## Table: mean nearest-neighbour distance and formation energy of crystals that contain silicon

This entry records the mean nearest-neighbour distance and formation energy of 12 crystals that contain silicon. The values came from AM05 calculations run in SIESTA 5.4.2. Mean atomic masses were taken from the formulas, not from the calculations.

```
crystal	structure	mean nearest-neighbour distance (Å)	mean atomic mass (u)	formation energy (eV/atom)
ZrHfTiSiO8	I-4	1.82	39.47	-3.36
SiO2	P6_222	1.62	20.03	-2.75
SnSiO4	C222_1	1.70	35.13	-2.05
PdPtSi2	Pmn2_1	2.43	89.42	-0.66
Cd4SiS6	Cc	2.35	60.92	-0.64
Pd3PtSi2Ge2	Pm	2.46	89.47	-0.56
TiSiC2	P6_3mc	1.94	24.99	-0.06
Si14GeC	P-42m	2.23	29.86	0.08
HfSi6Ge3C4	R3m	2.07	43.78	0.10
Si5Sn7	Cm	2.55	80.95	0.13
Si7Sn9	Cm	2.58	79.06	0.14
WSi2	P6/mmm	2.51	80.00	0.19
```

In most cases, a crystal with a larger mean nearest-neighbour distance also showed a higher formation energy. One case ran the other way: PdPtSi2, with the larger mean nearest-neighbour distance (2.43 Å against 1.94 Å for TiSiC2), had a formation energy of -0.66 eV/atom, lower than the -0.06 eV/atom of TiSiC2.